**Crystals of space group Amm2, calculated Debye temperature, Poisson's ratio and Young's modulus**

Entries: 15 crystals of space group Amm2. For each, Debye temperature, Poisson's ratio and Young's modulus as calculated with MACE-MPA-0 (MACE 0.3.16).

| crystal | elastic Debye temperature (K) | Poisson's ratio | Young's modulus (GPa) |
|---|---|---|---|
| Ga3Au | 116.1 | 0.428 | 21.29 |
| Mg3ZnTeS3 | 260.1 | 0.358 | 42.09 |
| ZrTiPb2O6 | 253.1 | 0.328 | 67.00 |
| BaZrSi2 | 272.5 | 0.265 | 68.21 |
| Zn3CuO4 | 340.2 | 0.385 | 82.38 |
| KTi2AlO6 | 477.4 | 0.304 | 89.77 |
| MgFeS2O8 | 494.8 | 0.258 | 92.62 |
| SrTi2SnO6 | 413.8 | 0.245 | 106.84 |
| Ti5NiPb2B | 311.7 | 0.322 | 120.56 |
| ZnCdGe4O10 | 445.3 | 0.334 | 135.77 |
| Co5NiSi3 | 468.6 | 0.346 | 190.80 |
| Mn2Fe3Ni3Pt4 | 360.3 | 0.288 | 218.11 |
| Ni2PtRu3Si3 | 406.9 | 0.334 | 219.45 |
| Al4SiSnO10 | 716.5 | 0.296 | 237.69 |
| Zr3Ru2MoSi3 | 462.4 | 0.295 | 239.40 |

Where the Debye temperature is higher, the Young's modulus is mostly higher too. Counterexample: Debye temperature of KTi2AlO6 is higher than that of Mn2Fe3Ni3Pt4 (477.4 K, 360.3 K), yet the Young's modulus of KTi2AlO6 is lower (89.77 GPa, 218.11 GPa). MgFeS2O8 and Ni2PtRu3Si3 also go against the trend: MgFeS2O8 has the higher Debye temperature (494.8 K vs. 406.9 K), but its Young's modulus is lower (92.62 GPa vs. 219.45 GPa). Of all entries, Al4SiSnO10 has the highest Debye temperature and Ga3Au the lowest (716.5 K and 116.1 K).